In the table, 7 crystals that contain platinum are given with their Young's modulus, maximum zone-centre phonon frequency without LO shift and volume per atom, which were obtained from SevenNet-0 calculations in SevenNet.

| crystal | Young's modulus (GPa) | max. phonon at Γ, no LO shift (cm⁻¹) | volume per atom (Å³) |
|---|---|---|---|
| PtRhO4 (Cmmm) | 179.93 | 684 | 11.1 |
| Co2Cu4PtRu (P4mm) | 110.07 | 251 | 12.4 |
| MnFe2Pt (P3m1) | 138.35 | 274 | 12.9 |
| PtRuO4 (Cmmm) | 160.98 | 647 | 11.1 |
| MnNi5CuPt (Pmmm) | 138.90 | 251 | 11.8 |
| AlGaPt10P2 (Pmmm) | 91.15 | 273 | 15.4 |
| Fe2Co3Cu2Pt7 (P4mm) | 158.96 | 244 | 13.7 |

In general, the Young's modulus is lower where the volume per atom is larger. Fe2Co3Cu2Pt7 and Co2Cu4PtRu go against this. Although the volume per atom of Fe2Co3Cu2Pt7 (13.7 Å³) is larger than that of Co2Cu4PtRu (12.4 Å³), a higher Young's modulus is obtained for Fe2Co3Cu2Pt7: 158.96 GPa against 110.07 GPa. Among the listed crystals, the Young's modulus is highest for PtRhO4, at 179.93 GPa, and lowest for AlGaPt10P2, at 91.15 GPa.